### Maximum atomic spin moment and formation energy of crystals that contain gold

The maximum atomic spin moment and formation energy shown for the following 6 crystals that contain gold were obtained by calculation, with PBEsol as the method and Quantum ESPRESSO 7.5 as the code. The mean atomic mass is not a result of the calculations. It follows directly from the formula.

| crystal | structure | mean atomic mass (u) | max. spin moment of an atom (μB) | formation energy (eV/atom) |
|---|---|---|---|---|
| MnInNiAu | F-43m | 106.4 | 3.716 | −0.02 |
| FeCoAu | Pmm2 | 103.9 | 2.814 | 0.15 |
| Mn2NiAuSb2 | P-62m | 101.5 | 3.799 | 0.20 |
| Mn3AuPd2 | Cmmm | 95.8 | 3.804 | −0.04 |
| Mn3TlAuO8 | Cm | 53.4 | 2.334 | −1.26 |
| Mn3InAuO8 | Cm | 46.5 | 2.441 | −1.42 |

The formation energy is highest for Mn2NiAuSb2 and lowest for Mn3InAuO8, with values of 0.20 eV/atom and −1.42 eV/atom. As a rule, the mean atomic mass is higher where the formation energy is higher, though the trend is not strict. One exception is Mn2NiAuSb2. Its formation energy of 0.20 eV/atom is higher than the −0.02 eV/atom of MnInNiAu, but its mean atomic mass, 101.5 u, is lower than that of MnInNiAu, 106.4 u.